## Films with (100) faces: ionisation energy, band gap and electron affinity

Each row gives the calculated ionisation energy, band gap and electron affinity of one of 8 films with (100) faces (HSE06, the unnamed code). Structures: relaxed with PBEsol before these calculations.

| crystal | crystal structure | film | ionisation energy (eV) | band gap (eV) | electron affinity (eV) |
|---|---|---|---|---|---|
| In2CuAgS4(100) | I-4 | 14.0 Å | 5.672 | 1.749 | 3.92 |
| AlIn2Sb2As(100) | Imm2 | 4.4 Å | 5.365 | 1.916 | 3.45 |
| Sr2SeO3(100) | – | 10 Å, Se at the surface | 5.729 | 2.655 | 3.07 |
| BaCaCu2O3(100) | – | 13 Å, Ca at the surface | 5.038 | 3.050 | 1.99 |
| Sr2SO3(100) | – | 10 Å, S at the surface | 5.953 | 3.249 | 2.70 |
| Na3VO4(100) | I-42m | 12.5 Å | 6.455 | 3.873 | 2.58 |
| Cs3Rb3IBr2Cl3(100) | Cmm2 | 8.7 Å | 5.721 | 4.668 | 1.05 |
| SiO2(100) | P4_12_12 | 5.0 Å | 9.843 | 7.605 | 2.24 |

The largest band gap belongs to SiO2(100) (7.605 eV), the smallest to In2CuAgS4(100) (1.749 eV). In most pairs of crystals, the one with the larger band gap has the smaller electron affinity. The trend fails for Na3VO4(100) against BaCaCu2O3(100). With the larger band gap (3.873 eV against 3.050 eV), Na3VO4(100) has the larger electron affinity (2.58 eV against 1.99 eV).